### Calculated maximum zone-centre phonon frequency without LO shift, mean nearest-neighbour distance and formation energy of crystals that contain tin

These are my PBEsol results from the unnamed code for 16 crystals that contain tin, listing the maximum zone-centre phonon frequency without LO shift, mean nearest-neighbour distance and formation energy of each.

```
crystal	max. phonon at Γ, no LO shift (cm⁻¹)	mean nearest-neighbour distance (Å)	formation energy (eV/atom)
CdSnPb2Se4 (R3m)	157	2.945	-0.4939
SnSiO4 (C2/m)	1141	1.696	-2.0451
Ba2SnO4 (Pnma)	694	2.117	-2.3074
Ce2CdSnO6 (R3)	613	2.252	-2.3667
Sn7C (P-43m)	432	2.489	0.3947
Ge2SnTe3 (I4/mmm)	117	2.945	-0.1361
TiMo2SnS8 (C2/m)	384	2.414	-0.7440
Ge9Sn4C3 (P3m1)	610	2.244	0.4922
InCuSn2 (P-6m2)	167	2.869	0.0910
ZnCuAgSnS4 (I-4)	329	2.333	-0.4391
AgPd2Sn (P-6m2)	207	2.680	-0.1609
AuSn2Sb2 (Aea2)	126	2.877	-0.0210
InCo4Sn2Sb (I4/mmm)	238	2.517	0.3527
La2ZnPd2Sn (Pc)	212	2.712	-0.7181
MgCu2SnSe4 (I-42m)	293	2.440	-0.4889
CuAu5Sn6 (C2/m)	205	2.736	-0.1886
```

The mean nearest-neighbour distance and the maximum zone-centre phonon frequency without LO shift run against each other fairly well: a larger mean nearest-neighbour distance mostly means a lower maximum zone-centre phonon frequency without LO shift, with some exceptions. One case that doesn't fit is Sn7C compared with ZnCuAgSnS4. The mean nearest-neighbour distance of Sn7C is 2.489 Å and that of ZnCuAgSnS4 is 2.333 Å, but the maximum zone-centre phonon frequency without LO shift of Sn7C (432 cm⁻¹) is higher than the 329 cm⁻¹ of ZnCuAgSnS4.